The table lists mean nearest-neighbour distance, density of states near the Fermi level, surface energy and work function for 11 films with (10-10) faces, calculated with r2SCAN in the unnamed plane-wave code.

| crystal | crystal structure | film | mean nearest-neighbour distance (Å) | DOS within 0.2 eV of the Fermi level (states/eV per atom) | surface energy (J/m²) | work function (eV) |
|---|---|---|---|---|---|---|
| Ag2Pd7(10-10) | P-31m | 8.3 Å | 2.6979 | 1.4 | 1.59 | 4.611 |
| ZrHfSn(10-10) | P-62m | 6.7 Å | 2.9268 | 1.3 | 1.94 | 3.932 |
| ThInNi(10-10) | P-62m | 6.3 Å | 2.7549 | 1.1 | 1.52 | 2.990 |
| TiS(10-10) | NiAs type | 8.5 Å | 2.3847 | 1.1 | 1.19 | 3.891 |
| Ti3Al2Mo(10-10) | P-3m1 | 15.4 Å | 2.6761 | 0.6 | 2.42 | 3.984 |
| Nb2Al3Cu(10-10) | P6_3/mmc | 8.8 Å | 2.5937 | 0.6 | 2.25 | 4.218 |
| W2Mo(10-10) | CdI2 type | 15.4 Å | 2.6456 | 0.5 | 3.61 | 4.323 |
| ZrO(10-10) | P-62m | 7.6 Å | 2.1838 | 0.5 | 2.43 | 3.538 |
| MoN(10-10) | P6_3/mmc | 12.4 Å | 2.1264 | 0.5 | 2.22 | 4.817 |
| Nb2N3(10-10) | P-3m1 | 10.4 Å | 1.8142 | 0.3 | 2.11 | 3.500 |
| WB3(10-10) | R-3m | 7.5 Å | 1.8163 | 0.3 | 3.71 | 5.519 |

In most pairs of crystals, the one with the higher surface energy has the lower density of states near the Fermi level. The tendency does not hold for Ti3Al2Mo(10-10) and Nb2N3(10-10). Despite a higher surface energy (2.42 J/m² against 2.11 J/m²), Ti3Al2Mo(10-10) has a higher density of states near the Fermi level, 0.6 states/eV per atom against 0.3 states/eV per atom. The highest surface energy in the table belongs to WB3(10-10) (3.71 J/m²), the lowest to TiS(10-10) (1.19 J/m²).